## Computed longitudinal speed of sound, shear modulus and bulk modulus for a set of crystals of space group P4/mmm

The table below summarises the longitudinal speed of sound, shear modulus and bulk modulus of 10 crystals of space group P4/mmm. All values were obtained from PET-OMat-S+D3(BJ) calculations performed in UPET 0.3.1.

```
crystal    longitudinal speed of sound (km/s)  shear modulus (GPa)  bulk modulus (GPa)
YSc5N6                                    9.2                  151                 192
YSc2AlN4                                  9.0                  143                 187
ScInN2                                    7.3                  118                 185
Mg3ZnO4                                   8.4                  110                 168
LiMg6InO8                                 8.4                  104                 154
SrCaH4                                    5.8                   33                  40
KAgBr2                                    3.0                   10                  26
K4SeS                                     3.8                    8                  20
K2CuCl4                                   3.4                    9                  15
RbKIBr                                    2.6                    6                  13
```

Values of the longitudinal speed of sound range from 2.6 km/s for RbKIBr to 9.2 km/s for YSc5N6. A higher longitudinal speed of sound is, for the most part, accompanied by a higher bulk modulus. Comparing LiMg6InO8 with ScInN2 illustrates a departure from the trend. With a longitudinal speed of sound of 8.4 km/s against 7.3 km/s, LiMg6InO8 might be expected to follow the pattern, yet its bulk modulus of 154 GPa is lower than the 185 GPa found for ScInN2.